The 14 films with (100) faces that contain nickel in the table below are compared by their maximum atomic spin moment and work function, which were computed with VASP 6.6.1 at the r2SCAN level. For the structures, I used geometries that had been relaxed earlier with PBEsol.

```
crystal	crystal structure	film	max. spin moment of an atom (μB)	work function (eV)
MnGaNi2(100)	I4/mmm	7.5 Å	4.1	4.45
FeNi2Pd2Pt(100)	C2	6.5 Å	3.4	5.05
FeNi4Pd2(100)	C2/m	12.7 Å	3.2	4.54
FeNi3Pt(100)	–	7 Å, Pt at the surface	3.1	5.18
FeNi(100)	P4/nmm	7.3 Å	3.1	4.16
FeNi4(100)	–	7 Å, Ni at the surface	3.0	4.68
Fe2Ni5(100)	C2/m	15.0 Å	3.0	4.65
Fe5Ni2(100)	C2/m	8.2 Å	2.9	4.54
Sc2InFeNi(100)	–	7 Å, Fe at the surface	2.7	3.40
Fe3NiP2(100)	Pmn2_1	3.5 Å	2.6	4.50
CoNiCu(100)	–	12 Å, Co at the surface	2.0	5.31
CoNi2Cu2Ru(100)	–	12 Å, Ru at the surface	1.9	5.39
CoNi6(100)	C2/m	9.9 Å	1.9	4.62
NiCu2(100)	Immm	3.7 Å	0.7	4.44
```

In this table, the work function and the maximum atomic spin moment do not seem to be related in any clear way.